For 6 sheets that contain tin, we calculated the electron affinity, ionisation energy and minimum direct gap using HSE06 as implemented in VASP, and the results are collected here. Before the calculations, the structures were relaxed using LDA.

| crystal | electron affinity (eV) | ionisation energy (eV) | minimum direct gap (eV) |
|---|---|---|---|
| SnSe | 3.359 | 4.864 | 1.618 |
| SnS | 3.494 | 4.993 | 1.844 |
| ZrSnO4 | 4.663 | 9.109 | 4.894 |
| Zr2PtSnSe8 | 4.928 | 5.876 | 0.947 |
| Zr2PtSnS8 | 5.021 | 6.836 | 1.815 |
| ZrSnS4 | 5.966 | 7.133 | 1.856 |

Crystals with a higher ionisation energy tend to have a larger electron affinity as well. An exception appears for ZrSnO4 and Zr2PtSnS8, where ZrSnO4 has the higher ionisation energy (9.109 eV against 6.836 eV) but a smaller electron affinity (4.663 eV against 5.021 eV). Among these crystals, ZrSnS4 has the largest electron affinity (5.966 eV) and SnSe the smallest (3.359 eV).